**Minimum direct gap and formation energy for a set of crystals of two elements**

For 6 crystals of two elements, we calculated the minimum direct gap and formation energy with PW91, using SIESTA. The results are collected in the table.

| crystal | minimum direct gap (eV) | formation energy (eV/atom) |
|---|---|---|
| Mg3As2 (P-3m1) | 0.8 | −0.66 |
| SbO2 (C2/c) | 1.9 | −1.17 |
| CaI2 (Pnnm) | 3.4 | −1.91 |
| MgH2 (Pnma) | 3.4 | −0.19 |
| CaBr2 (Pnnm) | 4.6 | −2.30 |
| SiO2 (P3_221) | 6.0 | −2.74 |

With 6.0 eV, the minimum direct gap of SiO2 is the largest in this table. The minimum direct gap of Mg3As2, 0.8 eV, is the smallest. As a tendency, a crystal with a higher formation energy has a smaller minimum direct gap. Not every pair fits. Take MgH2 (formation energy −0.19 eV/atom, minimum direct gap 3.4 eV) and SbO2 (formation energy −1.17 eV/atom, minimum direct gap 1.9 eV): MgH2 has the higher formation energy, yet its minimum direct gap is larger.